### Calculated mean nearest-neighbour distance and longitudinal speed of sound of crystals of three elements

The table lists the mean nearest-neighbour distance and longitudinal speed of sound of 10 crystals of three elements. The values were calculated with SevenNet-0 in SevenNet.

```
crystal,structure,mean nearest-neighbour distance (Å),longitudinal speed of sound (km/s)
TiNb2C3,Immm,2.213,8.242
ScTaO4,C2/m,1.951,6.191
CoNi4Si10,R-3m,2.329,6.076
AlPtMo6,Pm-3,2.560,5.914
MgMoO4,Cmcm,1.840,5.103
Al5CuIr,P-6m2,2.644,5.086
LiNbS2,P3m1,2.518,4.909
Zr10Al3As3,P-62m,2.791,4.758
Li2MgAg,Pmmm,2.801,3.592
CuAgSn2,P-3m1,2.707,3.155
```

The longitudinal speed of sound ranges from 3.155 km/s for CuAgSn2 to 8.242 km/s for TiNb2C3. The table shows a tendency. The larger the mean nearest-neighbour distance, the lower the longitudinal speed of sound, in most cases. TiNb2C3 and MgMoO4 are an exception. TiNb2C3 has the larger mean nearest-neighbour distance (2.213 Å against 1.840 Å). Yet its longitudinal speed of sound is higher, at 8.242 km/s against 5.103 km/s.